# Computed density and volume per atom of crystals that contain silicon

I calculated the density and volume per atom of 12 crystals that contain silicon with PET-OMAD-S in UPET. The results are in the table. For completeness: the mean atomic mass is derived from the formula alone.

```
crystal	density (g/cm³)	mean atomic mass (u)	volume per atom (Å³)
Si7Ge (Cmm2)	2.606	33.7	21.442
W2Si (P-31m)	12.610	131.9	17.372
TiSi2O6 (C2)	2.478	22.2	14.892
Si2Ge (Imm2)	3.429	42.9	20.792
Cd2SiSnAs4 (I-4)	5.399	83.9	25.808
ZrTi3Si8 (C222)	4.406	38.3	14.431
Hf4SiGeSn2O16 (P-4m2)	7.527	54.5	12.025
SiSn2C (R3m)	5.527	69.4	20.844
TaVSi2 (Pmmm)	8.496	72.0	14.075
HfTiSi (P6_3/mmc)	8.611	84.8	16.356
HfTaSiGe (Pmmm)	11.354	115.0	16.824
Li2HgSiSe4 (I-4)	4.853	69.8	23.885
```

Sorting by density does not sort the volume per atom in any recognizable way. For reference, the density in g/cm³ is 1.6605 times the mean atomic mass in u over the volume per atom in Å³. Of the crystals in the table, Cd2SiSnAs4 has the largest volume per atom, 25.808 Å³, and Hf4SiGeSn2O16 the smallest volume per atom, 12.025 Å³. For the 3 crystals that contain hafnium, the volume per atom averages 15.068 Å³. The remaining crystals average 19.282 Å³.